Films that contain aluminium and their calculated maximum atomic spin moment, density of states near the Fermi level, work function and surface energy

The table lists the maximum atomic spin moment, density of states near the Fermi level, work function and surface energy of 9 films that contain aluminium, calculated with PBE in VASP.

```
crystal          crystal structure    film  max. spin moment of an atom (μB)  DOS within 0.2 eV of the Fermi level (states/eV per atom)  work function (eV)  surface energy (J/m²)
AlCo(11-20)                   R-3m   4.1 Å                              1.30                                                       1.17                 4.1                  1.899
Mn2AlSb(001)                  P2_1  14.8 Å                              3.38                                                       0.64                 4.1                  0.997
AlCo2Cu2(001)               I4/mmm  21.9 Å                              0.88                                                       1.07                 4.5                  1.520
TiAlCo2(110)                P4/mmm   6.2 Å                              0.00                                                       0.63                 4.5                  1.887
AlFe3(110)                   Fm-3m   6.1 Å                              2.44                                                       1.00                 4.7                  2.146
AlFe(110)                CsCl type   6.1 Å                              1.92                                                       1.26                 4.7                  2.054
AlFeCo2(110)                P4/mmm   4.0 Å                              2.75                                                       1.15                 4.7                  2.114
ZnAl3FeNi3(110)               P4mm   8.3 Å                              2.08                                                       0.69                 4.7                  1.677
AlFe2W(110)                Heusler   6.2 Å                              0.09                                                       0.91                 4.7                  2.483
```

The maximum atomic spin moment ranges from 0.00 μB for TiAlCo2(110) to 3.38 μB for Mn2AlSb(001). No clear relation between surface energy and maximum atomic spin moment is apparent in this table.